### Table of volumes per atom for crystals of space group P6/mmm

The following table holds the volumes per atom of 7 crystals of space group P6/mmm. The values come from calculations in VASP with PBE. The mean atomic mass requires no calculation. It is fixed by the formula.

```
crystal  volume per atom (Å³)  mean atomic mass (u)
TiTe3                    31.4                   108
WI6                      39.7                   135
Si6As                    19.7                    35
MnAl5                    14.7                    32
Cs2Ta                    41.8                   149
ZrC4                     10.4                    28
ScCr2                    16.8                    50
```

In most cases, a higher mean atomic mass goes with a larger volume per atom. Compared with Si6As, ScCr2 has a higher mean atomic mass (50 u against 35 u) but a volume per atom that is smaller (16.8 Å³ against 19.7 Å³). This pair runs against the tendency. Of all entries, Cs2Ta has the largest volume per atom (41.8 Å³) and ZrC4 the smallest volume per atom (10.4 Å³).